# Crystals that contain copper, calculated elastic constant C11, Young's modulus, density and maximum zone-centre phonon frequency without LO shift

Listed below are 9 crystals that contain copper with their elastic constant C11, Young's modulus, density and maximum zone-centre phonon frequency without LO shift, as computed with PET-OMAD-S in UPET 0.3.1.

```
crystal             C11 (GPa)  Young's modulus (GPa)  density (g/cm³)  max. phonon at Γ, no LO shift (cm⁻¹)
CuIr (P4/mmm)          358.25                    221            16.52                                 243.6
Al2Cu5Rh (R-3m)        261.34                     92             8.04                                 306.1
AlCuAg (R3m)           167.51                    116             7.58                                 301.7
Cu3Sn (Cu3Au type)     154.07                     94             9.28                                 208.0
CuAuSn (I4/mmm)        132.27                     82            11.88                                 178.9
ZnCu (CsCl type)       125.80                     86             8.70                                 204.8
MgZnCu2 (Heusler)      102.85                     83             6.70                                 289.2
GaCuSe2 (I-42d)         88.81                     72             5.63                                 238.9
CuBr (zinc blende)      61.11                     29             5.46                                 142.3
```

Where the elastic constant C11 is higher, the Young's modulus is mostly higher too. Al2Cu5Rh departs from this tendency: its elastic constant C11 is higher than that of AlCuAg (261.34 GPa against 167.51 GPa), yet its Young's modulus is lower (92 GPa against 116 GPa).